### The calculated ionisation energy, minimum direct gap and electron affinity of a set of films that contain nitrogen

The table below lists the ionisation energy, minimum direct gap and electron affinity of 9 films that contain nitrogen, all calculated with optB88-vdW in CP2K 2026.2. The structures used here come from an earlier relaxation with PBEsol, a different method from the one used for the values.

| crystal | crystal structure | film | ionisation energy (eV) | minimum direct gap (eV) | electron affinity (eV) |
|---|---|---|---|---|---|
| Ga2PN(11-20) | R3m | 3.5 Å | 5.9 | 2.500 | 3.55 |
| Al3Ga2B5N10(11-20) | – | 7 Å, Ga at the surface | 5.5 | 2.082 | 3.46 |
| AlBN2(010) | Cm | 4.1 Å | 5.1 | 1.562 | 3.71 |
| Si3N4(0001) | P6_3/m | 4.4 Å | 6.1 | 1.334 | 4.84 |
| ScAlN2(11-20) | R-3m | 9.1 Å | 4.1 | 1.304 | 3.11 |
| Sc2AlIn2N5(010) | Imm2 | 4.5 Å | 4.5 | 0.996 | 3.51 |
| Y4InN5(010) | Immm | 7.3 Å | 3.7 | 0.976 | 2.86 |
| ScGaN2(10-10) | R-3m | 5.4 Å | 3.9 | 0.927 | 2.93 |
| YSc3InN5(010) | Imm2 | 6.9 Å | 4.0 | 0.891 | 3.24 |

Of all the crystals here, Ga2PN(11-20) has the largest minimum direct gap, at 2.500 eV, and YSc3InN5(010) the smallest minimum direct gap, at 0.891 eV. A larger minimum direct gap tends to go with a higher ionisation energy in this table. The trend is not without exceptions. The minimum direct gap of Al3Ga2B5N10(11-20) is larger than that of Si3N4(0001), 2.082 eV compared with 1.334 eV, but the ionisation energy of Al3Ga2B5N10(11-20) is lower: 5.5 eV against 6.1 eV. Another pair that goes against the trend is Y4InN5(010) and YSc3InN5(010). Although Y4InN5(010) has a larger minimum direct gap (0.976 eV, against 0.891 eV for YSc3InN5(010)), its ionisation energy is lower: 3.7 eV as opposed to 4.0 eV. Among the 3 crystals that contain indium, the mean minimum direct gap comes to 0.954 eV, whereas the other crystals average 1.618 eV.